This table gives calculated values of the defect formation energy, outward shift of the neighbours and maximum shift of a host atom for 10 point defects in crystals that contain zinc. The calculations used r2SCAN as implemented in VASP 6.6.1.

```
crystal      crystal structure                                             defect  defect formation energy (eV)  mean outward shift of neighbours (Å)  max. shift of a host atom (Å)
Mg2ZnCd2Te5                 Cm         Cd vacancy (site 1 of 2), cell of 29 atoms                           3.2                                -0.177                          0.282
Sr4MgZnN4                 Cmmm         Sr vacancy (site 2 of 2), cell of 29 atoms                           5.3                                 0.213                          0.242
Zn2SnO4                 spinel                        O vacancy, cell of 27 atoms                           3.0                                 0.045                          0.222
MgZn4O5                   R-3m                       Mg vacancy, cell of 39 atoms                           7.7                                 0.148                          0.151
RbZn4As3                P4/mmm  Zn-on-As antisite (4-fold site), cell of 32 atoms                           2.5                                 0.036                          0.151
Mg2ZnO3                  P-3m1                       Zn vacancy, cell of 23 atoms                           6.0                                 0.082                          0.098
ZnS                     P6_3mc         Zn vacancy (site 2 of 4), cell of 47 atoms                           2.7                                -0.048                          0.090
Mg3Zn3SeS5                P3m1  Zn-on-Mg antisite (site 3 of 3), cell of 36 atoms                           1.4                                -0.076                          0.082
ZnCr2Se4                spinel                       Zn vacancy, cell of 27 atoms                           2.3                                -0.036                          0.071
Ba2ZnWO6                 Fm-3m                 W-on-Zn antisite, cell of 40 atoms                           1.5                                -0.059                          0.059
```

There is a tendency for a higher defect formation energy to go with a larger maximum shift of a host atom. One counterexample is the Mg vacancy in MgZn4O5, whose defect formation energy of 7.7 eV is higher than that of the Cd vacancy in Mg2ZnCd2Te5 (3.2 eV), although its maximum shift of a host atom, 0.151 Å, is smaller than the 0.282 Å of the Cd vacancy in Mg2ZnCd2Te5. The same holds for the Zn vacancy in Mg2ZnO3 and the O vacancy in Zn2SnO4: although the Zn vacancy in Mg2ZnO3 has a higher defect formation energy, 6.0 eV compared with 3.0 eV, its maximum shift of a host atom (0.098 Å) is smaller than that of the O vacancy in Zn2SnO4 (0.222 Å). Of the crystals in the table, the Cd vacancy in Mg2ZnCd2Te5 has the largest maximum shift of a host atom at 0.282 Å, and the W-on-Zn antisite in Ba2ZnWO6 has the smallest, at 0.059 Å.

The defects are neutral, and their energies are for atoms exchanged with the pure elements.